Calculated entropy at 298 K and elastic constant C33 for crystals of the CsCl type

Using VASP with PBEsol, we calculated the entropy at 298 K and elastic constant C33 of 7 crystals of the CsCl type. The table summarises these values.

| crystal | entropy at 298 K (J/(K·mol of atoms)) | C33 (GPa) |
|---|---|---|
| YZn | 42 | 125.8 |
| NbMo | 29 | 405.7 |
| YCu | 43 | 132.7 |
| ZrOs | 33 | 353.1 |
| GaRu | 33 | 399.1 |
| ScNi | 35 | 188.3 |
| YMg | 37 | 96.9 |

Crystals with a higher entropy at 298 K mostly have a lower elastic constant C33, although this is a tendency rather than a strict rule. An exception appears with YCu and YMg. The elastic constant C33 of YCu is higher (132.7 GPa, against 96.9 GPa for YMg), even though YCu has the higher entropy at 298 K (43 J/(K·mol of atoms), against 37 J/(K·mol of atoms)). Averaged over the 3 crystals that contain yttrium, the entropy at 298 K is 41 J/(K·mol of atoms), compared with 32 J/(K·mol of atoms) for the remaining crystals.